Below are minimum direct gap, mean nearest-neighbour distance and electron affinity of 14 films with (11-20) faces. None of the values is measured. They were computed in CP2K with LDA.

```
crystal,crystal structure,film,minimum direct gap (eV),mean nearest-neighbour distance (Å),electron affinity (eV)
AgBr(11-20),wurtzite,13.1 Å,1.4,2.5973,5.0
MgSnN2(11-20),R3m,6.8 Å,0.4,1.9796,5.0
SiGe2Pb(11-20),P3m1,4.2 Å,0.5,2.3998,4.6
AlBSb2(11-20),R3m,4.0 Å,1.2,2.2802,4.2
Cd2SeS(11-20),P3m1,6.3 Å,1.9,2.4949,4.2
InAgSe2(11-20),P3m1,4.3 Å,1.8,2.5078,4.1
Ga2AsP(11-20),P3m1,3.9 Å,1.8,2.3001,4.0
AlGaSbAs(11-20),R3m,4.1 Å,1.6,2.4373,3.8
ZnCdTe2(11-20),P3m1,6.6 Å,2.1,2.6201,3.7
ZnCdSe2(11-20),P3m1,4.1 Å,2.5,2.4028,3.6
Pb2SeS(11-20),R3m,4.2 Å,1.7,2.6867,3.5
Y2O3(11-20),P-3m1,3.6 Å,3.2,2.0882,2.0
LaCuO2(11-20),R-3m,5.8 Å,1.6,1.9016,1.9
KScO2(11-20),R-3m,6.4 Å,2.9,2.1445,1.4
```

The electron affinity and the minimum direct gap tend to move in opposite directions. Crystals with a larger electron affinity mostly have a smaller minimum direct gap. The trend fails for Cd2SeS(11-20) and LaCuO2(11-20). By electron affinity, Cd2SeS(11-20) is ahead: 4.2 eV against 1.9 eV. By minimum direct gap, the result is larger for Cd2SeS(11-20): 1.9 eV against 1.6 eV. Y2O3(11-20) has the largest minimum direct gap in the table: 3.2 eV. MgSnN2(11-20) has the smallest: 0.4 eV. Mean minimum direct gap: 2.6 eV for the 3 crystals that contain oxygen, 1.5 eV for all others.